### Summary of ionisation energy, electron affinity and band gap in films that contain beryllium

Below are ionisation energy, electron affinity and band gap of 9 films that contain beryllium, all computed with HSE06@PBE using GPAW. Relaxation of the structures was done earlier with PBE.

```
crystal           crystal structure    film  ionisation energy (eV)  electron affinity (eV)  band gap (eV)
ZnBe3O4(010)                   Amm2  17.0 Å                     7.9                    3.73           4.18
BeCdHgTe3(11-20)               P3m1   6.7 Å                     5.7                    3.69           1.98
ZnBeSe2(110)                  I-42d   5.8 Å                     6.6                    3.53           3.04
ZnBe3TeSe2S(010)                 Cm   3.8 Å                     6.1                    3.45           2.63
ZnBeO2(110)                   I-42d   7.6 Å                     7.7                    3.34           4.35
Zn3Be3Se2S4(010)                 Cm  16.8 Å                     6.8                    3.05           3.73
LiBeP(100)                   P4/nmm   9.0 Å                     4.8                    2.79           2.02
BeTe(11-20)                wurtzite  16.0 Å                     5.6                    2.70           2.90
MgBeO2(11-20)                  P3m1   9.1 Å                     6.7                    1.64           5.09
```

Values of band gap run from 1.98 eV (BeCdHgTe3(11-20)) up to 5.09 eV (MgBeO2(11-20)). Crystals whose ionisation energy is higher tend to have a larger band gap as well. One case against the tendency is ZnBe3O4(010) versus MgBeO2(11-20): ionisation energy 7.9 eV against 6.7 eV, but band gap 4.18 eV against 5.09 eV, so the band gap of ZnBe3O4(010) is smaller. Zn3Be3Se2S4(010) and MgBeO2(11-20) have nearly the same ionisation energy (6.8 eV, 6.7 eV) but clearly different band gaps (3.73 eV, 5.09 eV).